**Computed values of outward shift of the neighbours and defect formation energy for point defects in crystals that contain arsenic**

Below are 12 point defects in crystals that contain arsenic with their outward shift of the neighbours and defect formation energy. All values are calculated, with PBEsol in the unnamed code.

| crystal | crystal structure | defect | mean outward shift of neighbours (Å) | defect formation energy (eV) |
|---|---|---|---|---|
| Al3GaAs3P | Pm | Al-on-P antisite, cell of 32 atoms | 0.15 | 3.807 |
| Al2SbAs | P3m1 | As-on-Al antisite (site 6 of 6), cell of 48 atoms | 0.12 | 1.391 |
| Al2Ga4AsP5 | Pmm2 | Ga-on-P antisite (site 2 of 5), cell of 48 atoms | 0.08 | 2.559 |
| GaInAsP | Pmm2 | Ga-on-As antisite (next to 4 Ga), cell of 24 atoms | 0.01 | 1.993 |
| SrFe2As2 | I4/mmm | Sr vacancy, cell of 24 atoms | 0.00 | 3.114 |
| Ta2As3P | Cm | Ta vacancy (next to 5 As, 3 P and 1 Ta), cell of 35 atoms | -0.02 | 4.460 |
| Al2Ga2SbAs3 | Amm2 | As-on-Sb antisite, cell of 48 atoms | -0.14 | -0.752 |
| ScIrAs | P-62m | As vacancy (next to 6 Ir and 3 Sc), cell of 26 atoms | -0.16 | 0.799 |
| Al2Ga2Sb3As | R3m | Sb vacancy (site 3 of 3), cell of 31 atoms | -0.24 | 2.962 |
| Al5GaAs6 | Pmm2 | As vacancy (site 2 of 4), cell of 23 atoms | -0.25 | 3.616 |
| AlIn4As2P3 | R3m | P vacancy (next to 1 Al and 3 In), cell of 29 atoms | -0.27 | 2.564 |
| Al2GaB2As5 | Imm2 | Al vacancy (site 2 of 2), cell of 49 atoms | -0.31 | 1.907 |

In this table the highest defect formation energy belongs to the Ta vacancy in Ta2As3P, with 4.460 eV, and the lowest defect formation energy to the As-on-Sb antisite in Al2Ga2SbAs3, with -0.752 eV. The defect formation energy and the outward shift of the neighbours do not appear to be related in any clear way here.

The defects carry no charge, and each energy assumes that atoms are exchanged with the pure elements.